## Computed densities of states near the Fermi level, crystals of space group C2/m

Entries: 9 crystals of space group C2/m. Columns: densities of states near the Fermi level, as calculated with r2SCAN+rVV10 in VASP. Relaxation was done separately, with r2SCAN, ahead of these calculations. Unlike the other columns, the mean atomic mass needs no calculation: the formula fixes it.

| crystal | mean atomic mass (u) | DOS within 0.2 eV of the Fermi level (states/eV per atom) |
|---|---|---|
| In2Ni3Bi2 | 117.7 | 0.475 |
| HfTi3N4 | 47.3 | 0.406 |
| Sn | 118.7 | 0.042 |
| TiAl6Ni | 33.6 | 0.373 |
| ZrVC2 | 41.5 | 0.434 |
| Ru2Mo | 99.4 | 0.786 |
| NiRuMo | 85.2 | 1.004 |
| WP2 | 81.9 | 0.268 |
| CrP2 | 38.0 | 0.209 |

NiRuMo has the highest density of states near the Fermi level (1.004 states/eV per atom), Sn the lowest (0.042 states/eV per atom). Across these entries the density of states near the Fermi level and the mean atomic mass vary without a clear pattern between them. The mean density of states near the Fermi level is 0.617 states/eV per atom among the 3 crystals that contain nickel and 0.357 states/eV per atom among the rest.